**Computed formation energy and net spin moment per atom of crystals that contain nickel**

Calculations with PBE+U in VASP 6.6.1 gave the formation energy and net spin moment per atom of 8 crystals that contain nickel, which are listed in the table.

\begin{tabular}{lrrr}
\hline
crystal & structure & formation energy (eV/atom) & net moment per atom (μB) \\
\hline
Na4V2NiO6 & C2/m & -1.75 & 0.00 \\
Na2CaNiF7 & Ima2 & -2.93 & 0.27 \\
CaNiBO4 & Ccc2 & -2.35 & 0.00 \\
RbMnNiF6 & Imma & -2.74 & 0.22 \\
NbNi2AsO7 & Cm & -1.95 & 0.00 \\
Cs2Ni6O7 & Pnnm & -1.08 & 0.00 \\
Ba2NbNiO6 & Fm-3m & -2.71 & 0.10 \\
Ni2AgAuF7 & Imma & -1.75 & 0.02 \\
\hline
\end{tabular}

RbMnNiF6 and Ba2NbNiO6 showed that a similar formation energy (−2.74 eV/atom against −2.71 eV/atom) need not mean a similar net spin moment per atom: they had 0.22 μB and 0.10 μB. In most pairs of crystals, the one with the higher formation energy had the smaller net spin moment per atom.

Ni2AgAuF7 and CaNiBO4 did not fit this. The formation energy of Ni2AgAuF7 was higher (−1.75 eV/atom against −2.35 eV/atom), but its net spin moment per atom, 0.02 μB, was larger than the 0.00 μB of CaNiBO4. The mean net spin moment per atom was 0.02 μB for the 5 crystals that contain oxygen and 0.17 μB for the rest.